### Summary of band gaps across crystals of three elements

Entries: 13 crystals of three elements. Columns: band gaps, as calculated with PBEsol+D3(BJ) in GPAW 26.7.0. Geometries come from an earlier relaxation with r2SCAN. Only the mean atomic mass is not computed here. It is derived from the formula.

```
crystal   structure  band gap (eV)  mean atomic mass (u)
Cu2PbO2        C2/c           0.57                 73.26
ZnCO3          R-3c           3.63                 25.08
Al5SbAs4       Imm2           0.84                 55.64
ZnSiCl6         R-3           2.32                 38.27
GePb5C4        Imm2           0.00                115.67
Si2GeC           Cm           0.00                 35.20
Ag3AsSe3        R3c           0.71                 90.78
AgSbTe2      P4/mmm           0.00                121.21
K2SnAs2        Ibam           0.81                 69.35
LiInTe2        P3m1           0.44                 94.24
ZnGeO3         R-3c           1.41                 37.20
Al4GaP5        Imm2           1.46                 33.25
Zn3Se2S       I-4m2           1.41                 64.36
```

The 4 crystals that contain zinc have a mean band gap of 2.19 eV. The others average 0.54 eV. Where the band gap is larger, the mean atomic mass is lower in most cases. K2SnAs2 and Si2GeC run against this: K2SnAs2 has the larger band gap (0.81 eV against 0.00 eV), yet its mean atomic mass is higher, 69.35 u against 35.20 u.